**Computed maximum zone-centre phonon frequency without LO shift, volume per atom and formation energy of crystals that contain antimony**

The values of maximum zone-centre phonon frequency without LO shift, volume per atom and formation energy in the table come from PET-OMat-S calculations in UPET on 7 crystals that contain antimony.

```
crystal              max. phonon at Γ, no LO shift (cm⁻¹)  volume per atom (Å³)  formation energy (eV/atom)
GaInSbAs (Pmm2)                                    209.59                  29.9                       −0.17
InPd4Sn2Sb (I4/mmm)                                157.08                  21.1                       −0.25
ScMn2Sb2 (P-3m1)                                   208.29                  22.6                       −0.15
In5SbAs4 (I-4m2)                                   206.11                  31.0                       −0.20
KLaPt2Sb2 (Pmm2)                                   185.08                  27.1                       −0.74
CdSnSbP (R3m)                                      302.00                  31.3                       −0.04
ScSbTe2Se (Imm2)                                   217.77                  29.1                       −0.51
```

CdSnSbP shows the highest maximum zone-centre phonon frequency without LO shift in the table (302.00 cm⁻¹), while InPd4Sn2Sb shows the lowest (157.08 cm⁻¹). A larger volume per atom tends to go with a higher maximum zone-centre phonon frequency without LO shift in this set. An exception is In5SbAs4, whose volume per atom of 31.0 Å³ is larger than that of ScSbTe2Se (29.1 Å³), while its maximum zone-centre phonon frequency without LO shift, 206.11 cm⁻¹, is lower than that of ScSbTe2Se, 217.77 cm⁻¹. A volume per atom of 31.0 Å³ for In5SbAs4 and 31.3 Å³ for CdSnSbP puts the two close together, but the maximum zone-centre phonon frequency without LO shift sets them apart: 206.11 cm⁻¹ against 302.00 cm⁻¹.